# Crystals that contain niobium: Young's modulus, elastic constant C13 and elastic constant C12

For 7 crystals that contain niobium, we calculated Young's modulus, elastic constant C13 and elastic constant C12 with GFN1-xTB, using tblite 0.8.0. The results are given in the following table.

| crystal | structure | Young's modulus (GPa) | C13 (GPa) | C12 (GPa) |
|---|---|---|---|---|
| NbSi4C5 | I-4m2 | 230.70 | 126 | 68.0 |
| NbRu3O8 | R-3 | 67.79 | 124 | 116.9 |
| NbW3S8 | P-6m2 | 72.07 | 15 | 41.0 |
| NbW2MoS8 | P-6m2 | 70.45 | 14 | 40.4 |
| NbWMo2S8 | P-6m2 | 57.70 | 13 | 40.5 |
| NbWMo2S8 | P3m1 | 59.82 | 13 | 40.5 |
| NbMo3Se4S4 | P3m1 | 55.79 | 11 | 31.5 |

At the upper end of the Young's modulus column stands NbSi4C5 with 230.70 GPa. At the lower end stands NbMo3Se4S4 with 55.79 GPa. When the crystals are compared pairwise, the one with the higher Young's modulus mostly has the higher elastic constant C13 too. An exception is found in NbW3S8 and NbRu3O8. The Young's modulus is 72.07 GPa for NbW3S8 and 67.79 GPa for NbRu3O8, so NbW3S8 has the higher Young's modulus, while its elastic constant C13, 15 GPa, is lower than that of NbRu3O8, 124 GPa. Among the entries, 4 contain molybdenum. Their mean Young's modulus is 60.94 GPa, compared with 123.52 GPa for the rest.